Below are mean nearest-neighbour distance and basal-plane lattice thermal conductivity at 300 K of 7 crystals that contain rubidium, calculated with PET-OMat-S using UPET.

| crystal | mean nearest-neighbour distance (Å) | basal-plane lattice thermal conductivity at 300 K (W/(m K)) |
|---|---|---|
| RbBiSe2 (R-3m) | 3.1166 | 1.29 |
| RbAlC2O6 (R-3) | 1.5190 | 4.51 |
| Rb2PdC2 (P-3m1) | 2.1904 | 1.27 |
| RbBiS2 (R-3m) | 2.9941 | 1.44 |
| Rb2PtC2 (P-3m1) | 2.1883 | 1.21 |
| RbLaSe2 (R-3m) | 3.1644 | 2.62 |
| RbLiSe (P4/nmm) | 2.9442 | 1.83 |

At the top of the range in basal-plane lattice thermal conductivity at 300 K stands RbAlC2O6 with 4.51 W/(m K). At the bottom stands Rb2PtC2 with 1.21 W/(m K). In this table, mean nearest-neighbour distance and basal-plane lattice thermal conductivity at 300 K show no clear relation. RbBiSe2 and RbLaSe2 have nearly the same mean nearest-neighbour distance, 3.1166 Å and 3.1644 Å, but clearly different basal-plane lattice thermal conductivities at 300 K, 1.29 W/(m K) and 2.62 W/(m K).